# Computed lattice parameter a and maximum zone-centre phonon frequency without LO shift in crystals of space group Imm2

The table lists the lattice parameter a and maximum zone-centre phonon frequency without LO shift of 15 crystals of space group Imm2, calculated with LDA in CP2K 2026.2.

| crystal | a (Å) | max. phonon at Γ, no LO shift (cm⁻¹) |
|---|---|---|
| GeSn2C2 | 2.93 | 841.1 |
| AlIn2AsN2 | 3.65 | 669.2 |
| Al3P2N | 3.57 | 666.0 |
| Al3PN2 | 3.28 | 663.2 |
| Si3GeSn2 | 4.05 | 443.8 |
| SiGe2 | 3.90 | 410.6 |
| Si2Ge3Sn | 4.00 | 406.0 |
| SiGe5 | 3.93 | 396.1 |
| AlGa2As3 | 3.98 | 364.4 |
| GaIn2SbP2 | 4.18 | 355.4 |
| Zn3Hg2SeS4 | 3.90 | 317.5 |
| In3As2P | 4.23 | 315.1 |
| Cd4HgS5 | 4.11 | 299.8 |
| GaIn2SbAs2 | 4.28 | 252.8 |
| ZnCd2Te3 | 4.45 | 185.4 |

On the whole, the crystals whose lattice parameter a is larger are those whose maximum zone-centre phonon frequency without LO shift is lower. One counterexample is Si3GeSn2, whose lattice parameter a of 4.05 Å is larger than that of Zn3Hg2SeS4 (3.90 Å), although its maximum zone-centre phonon frequency without LO shift, 443.8 cm⁻¹, is higher than the 317.5 cm⁻¹ of Zn3Hg2SeS4.